**Computed mean nearest-neighbour distance and formation energy of crystals that contain antimony**

This entry records mean nearest-neighbour distance and formation energy of 9 crystals that contain antimony. The values were calculated with AM05, using SIESTA. Mean atomic masses were taken from the formulas and were not a result of the calculations.

```
crystal	structure	mean nearest-neighbour distance (Å)	formation energy (eV/atom)	mean atomic mass (u)
Al3SbP2	P3m1	2.425	-0.31	44
In4Sb3N	P-43m	2.488	0.10	105
Ga2In6SbAsP6	Cm	2.503	-0.21	76
GaIn5SbAs5	Cm	2.613	-0.20	95
Ga3InSb3As	P3m1	2.622	-0.12	96
TiRuSb	half-Heusler	2.648	-0.37	90
In4Sb2AsP	Pc	2.661	-0.13	101
In4Sb3As	P-43m	2.754	-0.13	112
SrCaMg4Sb4	C2/m	2.949	-0.72	71
```

In most pairs of crystals, the one with the higher formation energy also had the higher mean atomic mass. Ga3InSb3As and In4Sb3As did not fit the tendency. Ga3InSb3As had the higher formation energy, -0.12 eV/atom against -0.13 eV/atom, and still the lower mean atomic mass, 96 u against 112 u.